We calculated the volume per atom, density of states near the Fermi level, elastic constant C12 and Poisson's ratio for 9 crystals that contain indium and collected the results in the table below. The method was r2SCAN, and the program was the unnamed code.

```
crystal,structure,volume per atom (Å³),DOS within 0.2 eV of the Fermi level (states/eV per atom),C12 (GPa),Poisson's ratio
InAuPd2,P-3m1,17.26,0.386,110,0.409
In2Pt,I4/mcm,20.49,0.365,87,0.343
In2Au,CdI2 type,23.53,0.364,35,0.396
LiIn2Rh,Heusler,16.88,0.351,90,0.321
Li2InPt,F-43m,15.84,0.338,74,0.361
AlIn3Sb3N,P3m1,28.48,0.142,51,0.374
In3AsPN,P3m1,23.00,0.094,53,0.325
GaIn2SbAs2,P3m1,28.70,0.056,36,0.275
GaIn2Sb3,P3m1,33.12,0.023,29,0.269
```

Next we compared the Poisson's ratio with the density of states near the Fermi level. Crystals with a higher Poisson's ratio mostly had a higher density of states near the Fermi level as well, though not in every case. The trend breaks for AlIn3Sb3N and In2Pt. Although the Poisson's ratio of AlIn3Sb3N is higher (0.374, compared with 0.343 for In2Pt), the density of states near the Fermi level of AlIn3Sb3N is lower (0.142 states/eV per atom, compared with 0.365 states/eV per atom). A close look at LiIn2Rh and In3AsPN was useful. Their Poisson's ratio was almost equal, 0.321 and 0.325, yet the density of states near the Fermi level was 0.351 states/eV per atom for LiIn2Rh and 0.094 states/eV per atom for In3AsPN.